### Computed maximum shift of a host atom, outward shift of the neighbours and defect formation energy of selected point defects in crystals that contain indium

Calculations with r2SCAN in VASP 6.6.1 provide the maximum shift of a host atom, outward shift of the neighbours and defect formation energy of the 11 point defects in crystals that contain indium compiled below.

```
crystal,crystal structure,defect,max. shift of a host atom (Å),mean outward shift of neighbours (Å),defect formation energy (eV)
AlIn2N3,P3m1,"Al-on-In antisite (site 1 of 2), cell of 24 atoms",0.25,-0.20,-3.085
In3AsP2,Pmm2,"In vacancy (site 1 of 4), cell of 23 atoms",0.42,-0.19,4.494
In5AsP4,Cm,"P vacancy (site 2 of 4), cell of 29 atoms",0.73,-0.18,2.994
Al2GaInO6,R3,"Ga-on-In antisite, cell of 40 atoms",0.16,-0.11,-0.717
Sc3InN4,I4/mmm,"Sc-on-In antisite, cell of 32 atoms",0.05,-0.05,-4.809
In2Au2BiSb,P-4m2,"In vacancy (site 2 of 2), cell of 23 atoms",0.20,0.06,0.988
Li2InAg,F-43m,"In-on-Ag antisite, cell of 32 atoms",0.07,0.07,-0.241
GaInAs2,Cm,"In-on-Ga antisite (site 1 of 3), cell of 24 atoms",0.13,0.11,0.031
GaInO3,R3c,"Ga vacancy, cell of 39 atoms",0.30,0.20,9.634
ScGa2InO6,R3,"Ga vacancy (site 2 of 2), cell of 39 atoms",0.31,0.21,9.498
AlInB2P4,R3m,"P vacancy (next to 1 Al and 3 B), cell of 31 atoms",0.93,0.59,3.467
```

- The defect formation energy ranges from -4.809 eV for the Sc-on-In antisite in Sc3InN4 to 9.634 eV for the Ga vacancy in GaInO3.
- A higher defect formation energy generally goes with a larger maximum shift of a host atom in this set.
- The tendency does not hold for the In-on-Ga antisite in GaInAs2 relative to the Al-on-In antisite in AlIn2N3: with 0.031 eV against -3.085 eV, the In-on-Ga antisite in GaInAs2 has the higher defect formation energy, but its maximum shift of a host atom of 0.13 Å is smaller than that of the Al-on-In antisite in AlIn2N3, 0.25 Å.
- A mean defect formation energy of 6.138 eV is found for the 3 crystals that contain oxygen, against 0.480 eV for the rest.

Only neutral defects are treated, and their energies are referenced to the pure elements, with which atoms are exchanged.